Crystals that contain copper and their computed density of states near the Fermi level and degree of spin polarisation near the Fermi level

Here we have 10 crystals that contain copper. Their density of states near the Fermi level and degree of spin polarisation near the Fermi level were computed with RPBE, using VASP. The structures used here had already been relaxed with PBEsol. The formula alone gives the mean atomic mass, so that column does not depend on the calculations.

```
crystal             DOS within 0.2 eV of the Fermi level (states/eV per atom)  mean atomic mass (u)  degree of spin polarisation (%)
Li4In2CoCu (R3m)                                                          0.5                 47.48                               22
Co3NiCu (R3m)                                                             0.9                 59.81                               66
CoCu (WC type)                                                            0.9                 61.24                               66
MnCu3 (Pmmm)                                                              0.5                 61.39                               48
ZnCo3NiCu3 (P-6m2)                                                        0.8                 61.44                               54
CoCu2 (I4/mmm)                                                            0.8                 62.01                               61
CoCu3 (P4/mmm)                                                            0.7                 62.39                               57
Co2Cu2Ag (C2/m)                                                           0.9                 70.57                               68
Mn2NiCuSb2 (R3m)                                                          0.4                 79.27                                0
Ti4FeCuIr2 (R-3m)                                                         0.7                 86.91                               32
```

- Of all entries, Co2Cu2Ag has the highest degree of spin polarisation near the Fermi level, at 68 %, and Mn2NiCuSb2 the lowest, at 0 %.
- As a rule, crystals with a higher degree of spin polarisation near the Fermi level here also have a higher density of states near the Fermi level, though not every pair follows it.
- The tendency does not hold for MnCu3 and Ti4FeCuIr2. The degree of spin polarisation near the Fermi level is 48 % for MnCu3 and 32 % for Ti4FeCuIr2, while the density of states near the Fermi level is 0.5 states/eV per atom and 0.7 states/eV per atom respectively, so the density of states near the Fermi level of MnCu3 is lower.
- Taking the 7 crystals that contain cobalt on their own gives a mean degree of spin polarisation near the Fermi level of 56 %, against 27 % for the others.